The table lists the shear modulus and band gap of 8 crystals of space group Imm2, calculated with PBEsol in VASP.

| crystal | shear modulus (GPa) | band gap (eV) |
|---|---|---|
| Al3BiAs2 | 33 | 0.55 |
| Al3SbAsP | 36 | 1.00 |
| FeCoPt | 84 | 0.00 |
| Ga2Se2S | 21 | 1.25 |
| Hg3Te2Se | 14 | 0.00 |
| Hf4NbC3N2 | 199 | 0.00 |
| AlGa2AsP2 | 47 | 1.37 |
| B3PN2 | 251 | 0.46 |

Grouping the crystals showed that the 3 that contain aluminium had an average band gap of 0.97 eV, while the remaining ones had an average of 0.34 eV. Within this table, the shear modulus could not be predicted from the band gap.